## How crystals of space group Amm2 that contain sulfur differ in band gap, density and mean nearest-neighbour distance

Here are 12 crystals of space group Amm2 that contain sulfur, with their band gap, density and mean nearest-neighbour distance as calculated with PBE using CP2K 2026.2.

| crystal | band gap (eV) | density (g/cm³) | mean nearest-neighbour distance (Å) |
|---|---|---|---|
| Li5PS4Cl2 | 2.613 | 1.924 | 2.25 |
| SrSnS3 | 0.000 | 3.842 | 2.71 |
| TaNbS5 | 0.000 | 4.167 | 2.39 |
| ZrZn2Cu4GeS8 | 0.388 | 4.209 | 2.33 |
| Cd2SeSO8 | 1.875 | 4.385 | 1.71 |
| Cd4TeS3 | 0.183 | 4.838 | 2.62 |
| CaTi2PbSO5 | 1.733 | 4.961 | 2.04 |
| Ga4In4TeSe6S | 0.000 | 5.196 | 2.64 |
| Ga4Tl4TeSe6S | 0.537 | 6.371 | 2.66 |
| TiPbSO2 | 1.331 | 6.402 | 2.13 |
| SnPbSO2 | 0.000 | 7.165 | 2.33 |
| AuSbSeS | 0.000 | 7.900 | 2.68 |

By and large, the larger the band gap, the smaller the mean nearest-neighbour distance. Not every pair fits. With a band gap of 0.537 eV, Ga4Tl4TeSe6S is ahead of SnPbSO2 at 0.000 eV, but its mean nearest-neighbour distance of 2.66 Å is larger than the 2.33 Å of SnPbSO2.